Listed here are 14 crystals that contain nitrogen with their mean nearest-neighbour distance and density. I obtained every value from PET-OMat-S+D3(BJ) calculations run in UPET.

| crystal | structure | mean nearest-neighbour distance (Å) | density (g/cm³) |
|---|---|---|---|
| Ga3As2N | I-4m2 | 2.25 | 5.6 |
| Sc3Ga2N5 | R-3m | 2.18 | 5.4 |
| Ge3N4 | I-43d | 1.85 | 5.7 |
| V3B3N8 | Pm | 1.64 | 3.7 |
| Sc3AlInN5 | R3m | 2.20 | 5.3 |
| ScInN2 | P-4m2 | 2.12 | 5.2 |
| Ga2InN3 | P-3m1 | 2.17 | 7.7 |
| Si3N4 | P6_3/m | 1.73 | 3.2 |
| AlGaInB3P3N3 | P3 | 1.79 | 4.3 |
| Ge3Sn3N8 | Imm2 | 2.00 | 6.9 |
| Ge3N4 | P6_3/m | 1.84 | 5.2 |
| SiGe5N8 | Pm | 1.81 | 4.9 |
| Sc3InN4 | P-43m | 2.11 | 4.3 |
| GdScAlN3 | Imm2 | 2.15 | 6.4 |

I see a general tendency for mean nearest-neighbour distance and density to increase together. Sc3AlInN5 and Ge3Sn3N8 go against this: Sc3AlInN5 has the larger mean nearest-neighbour distance of the two (2.20 Å against 2.00 Å), yet its density is lower (5.3 g/cm³ against 6.9 g/cm³).